Computed effective hole mass and band gap for a set of crystals that contain oxygen

CP2K calculations at the PBE level supplied the effective hole mass and band gap of the 7 crystals that contain oxygen collected here. The structures themselves come from an earlier relaxation with PBEsol. The mean atomic mass column is read off the formula, not computed in the runs.

| crystal | structure | mean atomic mass (u) | hole mass (mₑ) | band gap (eV) |
|---|---|---|---|---|
| Y2TeO2 | I4/mmm | 67.48 | 0.410 | 1.1 |
| NbSn2SbO6 | Amm2 | 54.81 | 0.568 | 1.2 |
| BaSrZrSnO6 | P4mm | 53.09 | 1.306 | 2.4 |
| BaZrAl2O6 | P2_1/m | 37.85 | 1.475 | 2.3 |
| TiSiO4 | Pmn2_1 | 23.32 | 1.746 | 1.6 |
| Ta2NbVO10 | Pmm2 | 47.55 | 2.301 | 0.9 |
| Ta2NbVO10 | Pm | 47.55 | 2.415 | 1.1 |

Sorting the table by mean atomic mass reveals a broad trend: crystals with a higher mean atomic mass mostly have a smaller effective hole mass. One pair that goes against it is Ta2NbVO10 (Pm) and TiSiO4. Although Ta2NbVO10 (Pm) has the higher mean atomic mass, 47.55 u compared with 23.32 u, its effective hole mass of 2.415 mₑ is larger than the 1.746 mₑ of TiSiO4. Y2TeO2 has the smallest effective hole mass in the set, 0.410 mₑ, while that of Ta2NbVO10 (Pm) is the largest, at 2.415 mₑ.